VASP calculations with PBE gave the effective electron mass and band gap of the 8 crystals of space group P-1 in the table. All crystal structures had been relaxed with PBEsol before these calculations.

| crystal | electron mass (mₑ) | band gap (eV) |
|---|---|---|
| Hf2SiGeO8 | 0.746 | 2.914 |
| Hf2SiSnO8 | 0.520 | 3.004 |
| Na4SnO4 | 0.385 | 2.199 |
| Na4GeO4 | 0.404 | 2.962 |
| SrCaMg2O8 | 1.686 | 3.093 |
| Na4PbO4 | 0.381 | 1.406 |
| HfSi2GeO8 | 0.470 | 2.826 |
| RuAs4 | 0.403 | 0.392 |

The effective electron mass is largest for SrCaMg2O8 (1.686 mₑ) and smallest for Na4PbO4 (0.381 mₑ). In this table, a larger effective electron mass usually comes with a larger band gap. The tendency fails for Hf2SiGeO8 compared with Hf2SiSnO8. Its effective electron mass is larger (0.746 mₑ against 0.520 mₑ), but its band gap is smaller (2.914 eV against 3.004 eV). With almost equal effective electron masses, 0.404 mₑ for Na4GeO4 and 0.403 mₑ for RuAs4, the two crystals still differ clearly in band gap: 2.962 eV against 0.392 eV.

As a rule, PBE underestimates band gaps compared with measurement. Such calculations cannot tell whether all of these crystals can be prepared. Some of them are known only on paper.